Listed below are the mean nearest-neighbour distance and maximum atomic spin moment of 8 crystals of space group Pm-3m that contain nitrogen. None of the values is taken from experiment: each was calculated with r2SCAN, with VASP used for the runs.

```json
[
  {"crystal": "CdCo3N", "mean nearest-neighbour distance (Å)": 2.07, "max. spin moment of an atom (μB)": 1.3},
  {"crystal": "Fe3PdN", "mean nearest-neighbour distance (Å)": 2.09, "max. spin moment of an atom (μB)": 2.9},
  {"crystal": "Mn3PdN", "mean nearest-neighbour distance (Å)": 2.17, "max. spin moment of an atom (μB)": 3.7},
  {"crystal": "Ti3VN4", "mean nearest-neighbour distance (Å)": 2.11, "max. spin moment of an atom (μB)": 1.6},
  {"crystal": "Fe3RhN", "mean nearest-neighbour distance (Å)": 2.08, "max. spin moment of an atom (μB)": 2.9},
  {"crystal": "Gd3InN", "mean nearest-neighbour distance (Å)": 2.64, "max. spin moment of an atom (μB)": 6.9},
  {"crystal": "Zr3VN4", "mean nearest-neighbour distance (Å)": 2.26, "max. spin moment of an atom (μB)": 2.2},
  {"crystal": "Sm3InN", "mean nearest-neighbour distance (Å)": 2.71, "max. spin moment of an atom (μB)": 5.3}
]
```

As a rule, though not without exceptions, the mean nearest-neighbour distance is larger for those crystals whose maximum atomic spin moment is larger. An exception to this is found in Fe3RhN and Ti3VN4. The maximum atomic spin moment of Fe3RhN is larger (2.9 μB against 1.6 μB), yet its mean nearest-neighbour distance is smaller, at 2.08 Å compared with 2.11 Å.